## Computed elastic constant C13, lattice thermal conductivity at 300 K and bulk modulus of crystals that contain phosphorus

We calculate the elastic constant C13, lattice thermal conductivity at 300 K and bulk modulus of 7 crystals that contain phosphorus with PBEsol, using VASP 6.6.1, and collect the results in the table below.

| crystal | structure | C13 (GPa) | lattice thermal conductivity at 300 K (W/(m K)) | bulk modulus (GPa) |
|---|---|---|---|---|
| Mg3P2 | P-3m1 | 33 | 3 | 64 |
| AlIn3P4 | P3m1 | 39 | 31 | 71 |
| Ga2InAsP2 | P3m1 | 37 | 30 | 72 |
| Ga3As2P | I-4m2 | 52 | 32 | 74 |
| AlGa2AsP2 | I-4m2 | 58 | 28 | 80 |
| Al3AsP2 | P3m1 | 44 | 46 | 82 |
| Al3B2As3P2 | R3m | 49 | 20 | 92 |

The elastic constant C13 is highest for AlGa2AsP2, at 58 GPa, and lowest for Mg3P2, at 33 GPa. The bulk modulus and the elastic constant C13 tend to move together: where the bulk modulus is higher, the elastic constant C13 is usually higher too. A comparison of Al3AsP2 and Ga3As2P runs against this tendency. Al3AsP2 has the higher bulk modulus of the two (82 GPa against 74 GPa), while its elastic constant C13 (44 GPa) is lower than that of Ga3As2P (52 GPa). Al3B2As3P2 and AlGa2AsP2 also depart from the tendency. Al3B2As3P2 has the higher bulk modulus of the two, at 92 GPa against 80 GPa, yet its elastic constant C13 of 49 GPa is lower than the 58 GPa of AlGa2AsP2. The mean elastic constant C13 is 49 GPa among the 3 crystals that contain gallium and 41 GPa among the others.